## The degrees of spin polarisation near the Fermi level of crystals of three elements

This table gives calculated degrees of spin polarisation near the Fermi level for 10 crystals of three elements. The method is PBEsol, and the program is the unnamed code. The column of mean atomic masses is derived from the formulas rather than computed.

```
crystal  structure  mean atomic mass (u)  degree of spin polarisation (%)
SrCuO2        Cmcm                  45.8                              0.8
VW3N4         P3m1                  82.3                              2.3
GaRu6Sn      P-6m2                  99.4                              2.8
NbMnSn2       P2_1                  96.3                              3.0
Co2SiGe     P2_1/m                  54.6                             14.8
TaAlCo2    Heusler                  81.4                             17.2
MnNi2Hg    Heusler                  93.2                             39.7
VMnAg5          Cm                  92.2                             48.6
TbYGa4      P6/mmm                  87.8                             70.8
TbCuAs2     P4/nmm                  93.1                             86.1
```

In this table, the mean atomic mass and the degree of spin polarisation near the Fermi level show no clear relation.